## Calculated band gaps for crystals that contain oxygen

The table contains 9 crystals that contain oxygen together with their band gaps, which were calculated with revTPSS in VASP. All crystals had first been relaxed with PBEsol, and these structures were then used for the calculations. The mean atomic mass in the table was not a result of the calculations but followed directly from the formula of each crystal.

| crystal | structure | band gap (eV) | mean atomic mass (u) |
|---|---|---|---|
| SrZrNbPbO6 | P2/m | 0.000 | 57.5 |
| BaCa3O | Pm-3m | 0.000 | 54.7 |
| Li2MnO2 | P-3m1 | 1.314 | 20.2 |
| TaWO4 | Cmmm | 0.000 | 71.5 |
| CdCoO3 | P4/mmm | 0.000 | 43.9 |
| WSnO5 | Pm | 0.407 | 54.6 |
| NaClO3 | P2_1/m | 5.376 | 21.3 |
| GaHO2 | Pnma | 3.744 | 25.7 |
| ScTaO4 | P-4m2 | 2.606 | 48.3 |

When the crystals were compared, those with a higher mean atomic mass mostly had a smaller band gap. An exception to this was WSnO5: its mean atomic mass (54.6 u) was higher than that of CdCoO3 (43.9 u), but its band gap (0.407 eV) was larger than that of CdCoO3 (0.000 eV).